## Point defects in crystals that contain titanium: maximum atomic spin moment and density of states near the Fermi level

For 10 point defects in crystals that contain titanium, the maximum atomic spin moment and density of states near the Fermi level were calculated with r2SCAN, using the unnamed code, and are given below.

| crystal | crystal structure | defect | max. spin moment of an atom (μB) | DOS within 0.4 eV of the Fermi level (states/eV per atom) |
|---|---|---|---|---|
| HfTi2CN2 | Imm2 | Mn-doped, cell of 30 atoms | 3.758 | 0.330 |
| ZrHf3Ti2N6 | C2/m | V-doped, cell of 24 atoms | 1.711 | 0.338 |
| TiN | rock salt | Cr-doped, cell of 32 atoms | 2.349 | 0.399 |
| Ti2O | CdI2 type | Mn-doped, cell of 27 atoms | 3.722 | 0.412 |
| TiCrC2 | R-3m | Fe-doped, cell of 28 atoms | 2.372 | 0.435 |
| Ti2NbSi2 | P4/mbm | Mn-doped, cell of 30 atoms | 3.256 | 0.485 |
| TiAu2 | I4/mmm | Ag-doped, cell of 27 atoms | 0.498 | 0.511 |
| TiCo | CsCl type | far pair of Fe dopants, cell of 32 atoms | 1.442 | 0.575 |
| Ti3Ni13 | P-6m2 | Co-doped, cell of 48 atoms | 1.328 | 0.767 |
| Ti2VPt | Heusler | Ag-doped, cell of 32 atoms | 1.692 | 0.853 |

Crystals with a higher density of states near the Fermi level mostly had a smaller maximum atomic spin moment. One counterexample was Mn-doped Ti2NbSi2, whose density of states near the Fermi level of 0.485 states/eV per atom was higher than that of V-doped ZrHf3Ti2N6, at 0.338 states/eV per atom. Its maximum atomic spin moment, 3.256 μB, was nevertheless larger than the 1.711 μB found for V-doped ZrHf3Ti2N6. The values for Ag-doped Ti2VPt and Ag-doped TiAu2 did not follow the tendency either. The density of states near the Fermi level was 0.853 states/eV per atom for Ag-doped Ti2VPt and 0.511 states/eV per atom for Ag-doped TiAu2, so it was higher for Ag-doped Ti2VPt, and yet the maximum atomic spin moment of Ag-doped Ti2VPt, at 1.692 μB, was larger than the 0.498 μB of Ag-doped TiAu2.